# Density, lattice parameter a and maximum atomic spin moment of crystals of space group P2_1 that contain germanium

I ran PBE calculations in GPAW 26.7.0 for 6 crystals of space group P2_1 that contain germanium. The table gives the resulting density, lattice parameter a and maximum atomic spin moment for each of them.

```
crystal	density (g/cm³)	a (Å)	max. spin moment of an atom (μB)
FePtGe2	10.959	4.79	1.7
FeMoGe2	8.485	4.89	1.9
FeCoSiGe	7.537	4.55	0.8
MnMoGe2	8.290	4.93	2.5
MnPtSiGe	10.138	4.71	1.5
Fe2SiGe	7.345	4.58	1.1
```

Sorted by maximum atomic spin moment, the crystals stand in exactly the same order as sorted by lattice parameter a, without exception.